Using SIESTA with LDA, I obtained the minimum direct gaps of 16 crystals that contain arsenic, listed in the table below. The structures used here are those obtained from an earlier relaxation with PBE. I derived the mean atomic mass from the chemical formula, not from the calculations.

| crystal | structure | minimum direct gap (eV) | mean atomic mass (u) |
|---|---|---|---|
| Li6AsP | P-6m2 | 1.992 | 18 |
| Al5AsP4 | I-4 | 1.875 | 33 |
| K4BeAsP | R3m | 0.856 | 39 |
| Al3Ga2AsP4 | R3m | 1.371 | 42 |
| K2TaAsO6 | Fm-3m | 1.413 | 43 |
| AlIn2AsN4 | Pm | 0.446 | 48 |
| AlAs | zinc blende | 1.713 | 51 |
| Al6SbAs4P | Cm | 1.365 | 51 |
| Ga7AsP6 | Imm2 | 1.239 | 53 |
| GaCuAsCl | Cc | 0.421 | 61 |
| GaAlAs2 | P-4m2 | 0.756 | 62 |
| AlGa2As3 | P3m1 | 0.370 | 65 |
| Ga2In3AsP4 | R3m | 0.207 | 68 |
| AlGa2SbAs2 | Cm | 0.209 | 73 |
| MgSnAs2 | I-42d | 0.257 | 73 |
| Al3Ga2Sb4As | Imm2 | 0.389 | 78 |

The minimum direct gap ranges from 0.207 eV for Ga2In3AsP4 to 1.992 eV for Li6AsP. There is a general tendency for the mean atomic mass to be lower when the minimum direct gap is larger. For AlAs and K4BeAsP, the trend is reversed: AlAs has the larger minimum direct gap of the two (1.713 eV and 0.856 eV), but the mean atomic mass of AlAs (51 u) is higher than that of K4BeAsP (39 u).